The table below lists mean nearest-neighbour distance and surface energy for 13 films that contain zinc. All values were calculated with MACE-MPA-0 in MACE 0.3.16.

| crystal | crystal structure | film | mean nearest-neighbour distance (Å) | surface energy (J/m²) |
|---|---|---|---|---|
| ZnO(001) | rock salt | 6.4 Å | 2.168 | 0.704 |
| ZnSnO3(0001) | R-3 | 9.5 Å | 2.000 | 0.480 |
| Zn2AlNi3(101) | P4/mmm | 8.0 Å | 2.452 | 1.878 |
| ZnAl2Ni(100) | P2_1/m | 6.2 Å | 2.476 | 1.103 |
| ZnSnAs2(110) | I-42d | 10.3 Å | 2.517 | 0.517 |
| Mg5Zn2O7(001) | C2/m | 13.2 Å | 2.064 | 1.265 |
| ZnSiN2(11-20) | P3m1 | 9.1 Å | 1.776 | 0.947 |
| ZnCdSeS(11-20) | R3m | 8.2 Å | 2.422 | 0.203 |
| MgZnTe2(100) | Pmn2_1 | 6.7 Å | 2.673 | 0.225 |
| ZnHg2SeS2(11-20) | P3m1 | 8.3 Å | 2.465 | 0.110 |
| Mg2Zn(001) | C2/m | 14.2 Å | 2.800 | 0.681 |
| EuZn2P2(11-20) | P-3m1 | 4.0 Å | 2.519 | 0.761 |
| CaZn2Sb2(11-20) | P-3m1 | 6.7 Å | 2.773 | 0.494 |

Here the mean nearest-neighbour distance and the surface energy appear largely unrelated. Zn2AlNi3(101) and ZnAl2Ni(100) have nearly the same mean nearest-neighbour distance (2.452 Å and 2.476 Å) but clearly different surface energies (1.878 J/m² and 1.103 J/m²). Zn2AlNi3(101) shows the highest surface energy in the table, at 1.878 J/m², while ZnHg2SeS2(11-20) shows the lowest, at 0.110 J/m².